Table of heat capacity at 300 K, bulk modulus and transverse speed of sound for crystals of space group R3m

Data: heat capacity at 300 K, bulk modulus and transverse speed of sound of 8 crystals of space group R3m, each value calculated in VASP 6.6.1 with PBEsol.

```
crystal  isobaric heat capacity at 300 K (J/(K·mol of atoms))  bulk modulus (GPa)  transverse speed of sound (km/s)
ZnCdSe2                                                    24               57.04                              1.91
Ga2PN                                                      21              111.41                              3.40
MgHgS2                                                     23               58.60                              1.82
InBP2                                                      21               86.24                              3.13
MgSe                                                       23               48.05                              2.12
CdHgS2                                                     23               60.87                              1.63
Zn2TeS                                                     24               59.89                              2.30
AlGa3P4                                                    22               85.62                              3.72
```

Highest value of bulk modulus: Ga2PN, 111.41 GPa. Lowest value: MgSe, 48.05 GPa. In most cases, a crystal whose heat capacity at 300 K is higher has a lower bulk modulus. Compare Zn2TeS with MgSe: the heat capacity at 300 K is 24 J/(K·mol of atoms) and 23 J/(K·mol of atoms), so Zn2TeS has the higher heat capacity at 300 K. The bulk modulus of Zn2TeS (59.89 GPa) is nevertheless higher than that of MgSe (48.05 GPa). The 3 crystals that contain phosphorus have a mean bulk modulus of 94.42 GPa. The others have a mean of 56.89 GPa.